The table lists ionisation energy and minimum direct gap for 10 films with (010) faces, calculated with PBE in CP2K. Relaxation was done separately, with LDA, ahead of these calculations.

| crystal | crystal structure | film | ionisation energy (eV) | minimum direct gap (eV) |
|---|---|---|---|---|
| NbAlO4(010) | Cmmm | 6.5 Å | 7.195 | 2.92 |
| TiZnMoO6(010) | Cm | 3.7 Å | 7.385 | 2.92 |
| TiO2(010) | Pbcn | 10.9 Å | 7.149 | 2.70 |
| Ta2O5(010) | Cmmm | 19.4 Å | 5.528 | 2.15 |
| MgZnO2(010) | Cm | 8.1 Å | 5.663 | 2.14 |
| Si2GeN4(010) | P2_1/m | 5.9 Å | 6.205 | 1.68 |
| Ga3AlN4(010) | Cm | 4.7 Å | 5.460 | 1.56 |
| Sb4Te3Se3(010) | Cm | 4.1 Å | 4.478 | 1.23 |
| K2PtS2(010) | Immm | 10.3 Å | 3.994 | 0.78 |
| LiSbSe2(010) | Cm | 11.2 Å | 4.822 | 0.21 |

Crystals with a higher ionisation energy mostly have a larger minimum direct gap. Not every pair follows this. For Si2GeN4(010) the ionisation energy is 6.205 eV, for Ta2O5(010) it is 5.528 eV, yet the minimum direct gap of Si2GeN4(010), at 1.68 eV, is smaller than the 2.15 eV of Ta2O5(010). Of the entries, 5 contain oxygen. Their minimum direct gap averages 2.57 eV, that of the others 1.09 eV.